We compute the formation energy, density and mean nearest-neighbour distance of 9 crystals of three elements with PBEsol, using Quantum ESPRESSO, and collect the results in the table below. We derive the mean atomic mass from each formula, independently of the calculations.

| crystal | structure | formation energy (eV/atom) | density (g/cm³) | mean atomic mass (u) | mean nearest-neighbour distance (Å) |
|---|---|---|---|---|---|
| Hf2SiN4 | R3m | -1.44 | 9.117 | 63 | 1.87 |
| La6AlSb | P4/mmm | -0.43 | 6.945 | 123 | 3.45 |
| Cd2SeS | C2 | -0.59 | 5.267 | 84 | 2.56 |
| Ge2SeS | P4/mmm | -0.25 | 5.242 | 64 | 2.73 |
| ZrSnSe4 | I-4 | -0.57 | 4.806 | 88 | 2.54 |
| Al3Ga2N5 | R3m | -1.12 | 4.443 | 29 | 1.90 |
| Ga5InP6 | P3m1 | -0.35 | 4.297 | 54 | 2.37 |
| AlAgS2 | P-4m2 | -0.73 | 3.995 | 50 | 2.33 |
| Mg3CoF8 | C2/m | -3.06 | 3.540 | 24 | 1.99 |

With 9.117 g/cm³, Hf2SiN4 reaches the highest density of the set. Mg3CoF8 marks the other end with 3.540 g/cm³. A higher density mostly goes with a higher mean atomic mass in this set. Compared with ZrSnSe4, Hf2SiN4 has a higher density (9.117 g/cm³ against 4.806 g/cm³), yet a lower mean atomic mass (63 u against 88 u), contrary to the trend. ZrSnSe4 contains heavier atoms than Hf2SiN4 yet has the lower density. The reason is the space each atom occupies, 30.3 Å³ for ZrSnSe4 against 11.5 Å³ for Hf2SiN4, because density is the mean atomic mass divided by this volume.